Calculations with SevenNet-0 in SevenNet supplied the density, formation energy and volume per atom shown below for 12 crystals that contain germanium.

| crystal | density (g/cm³) | formation energy (eV/atom) | volume per atom (Å³) |
|---|---|---|---|
| TiVSi2Ge2 (C2) | 5.751 | −0.41 | 14.4 |
| W3Si4Ge2 (Fmm2) | 10.478 | −0.26 | 14.2 |
| Si7Ge3Sn2 (P3m1) | 3.869 | 0.07 | 23.3 |
| Cu2HgGeS4 (I-42m) | 5.359 | −0.29 | 20.5 |
| HfNiGe2 (Pmn2_1) | 9.744 | −0.44 | 16.3 |
| Si3Ge4Sn (P3m1) | 4.344 | 0.03 | 23.6 |
| GeSnO4 (Pnc2) | 6.449 | −1.62 | 11.0 |
| Mg4SiGeSn2N8 (P1) | 4.411 | −0.65 | 12.9 |
| MgHfCdGeO6 (R3) | 7.052 | −2.31 | 11.4 |
| HfSiGe2O8 (Pmmm) | 6.567 | −2.25 | 10.1 |
| Si6Ge3Sn2C (Cm) | 4.204 | 0.21 | 20.9 |
| Co4SiGe (Pmn2_1) | 8.300 | −0.32 | 11.2 |

The volume per atom is largest for Si3Ge4Sn and smallest for HfSiGe2O8, the two values being 23.6 Å³ and 10.1 Å³. On the whole, the formation energy is higher where the volume per atom is larger.

One exception is HfNiGe2: its volume per atom of 16.3 Å³ is larger than the 14.2 Å³ of W3Si4Ge2, but its formation energy, −0.44 eV/atom, is lower than that of W3Si4Ge2, −0.26 eV/atom. Si3Ge4Sn and Si6Ge3Sn2C also depart from the tendency: Si3Ge4Sn has the larger volume per atom (23.6 Å³ against 20.9 Å³), yet its formation energy of 0.03 eV/atom is lower than the 0.21 eV/atom of Si6Ge3Sn2C. The 3 crystals that contain oxygen have a mean volume per atom of 10.8 Å³, against 17.5 Å³ for the others. Although the volume per atom of GeSnO4 (11.0 Å³) is close to that of Co4SiGe (11.2 Å³), the formation energy is −1.62 eV/atom for the one and −0.32 eV/atom for the other.